This exercise uses calculated data for 10 films with (110) faces. The table gives ionisation energy, mean nearest-neighbour distance and minimum direct gap, obtained with LDA in Quantum ESPRESSO.

```
crystal	crystal structure	film	ionisation energy (eV)	mean nearest-neighbour distance (Å)	minimum direct gap (eV)
Pb2SeS(110)	P4/mmm	11.9 Å	4.57	2.763	0.878
CsKO(110)	half-Heusler	9.3 Å	2.52	2.593	1.187
InP(110)	zinc blende	8.2 Å	5.37	2.500	1.215
Cs2NaScF6(110)	Fm-3m	12.1 Å	8.05	2.198	6.099
ScAlN2(110)	P4/mmm	10.7 Å	3.87	2.062	1.168
MgO(110)	–	8 Å, Mg at the surface	5.76	1.908	3.119
B5P3N2(110)	–	8 Å, N at the surface	5.27	1.729	0.853
In2Si2O7(110)	C2/m	5.1 Å	7.59	1.707	2.338
SiO2(110)	rutile	5.9 Å	8.39	1.688	4.263
NbBO4(110)	I4_1/amd	4.4 Å	8.11	1.566	2.574
```

Look at the column for the ionisation energy. Its largest entry, 8.39 eV, is that of SiO2(110). Its smallest entry, 2.52 eV, is that of CsKO(110). The minimum direct gap and the ionisation energy go roughly hand in hand here. A larger minimum direct gap generally comes with a higher ionisation energy. An exception to the trend: CsKO(110) has a larger minimum direct gap than B5P3N2(110) (1.187 eV against 0.853 eV), but a lower ionisation energy (2.52 eV against 5.27 eV).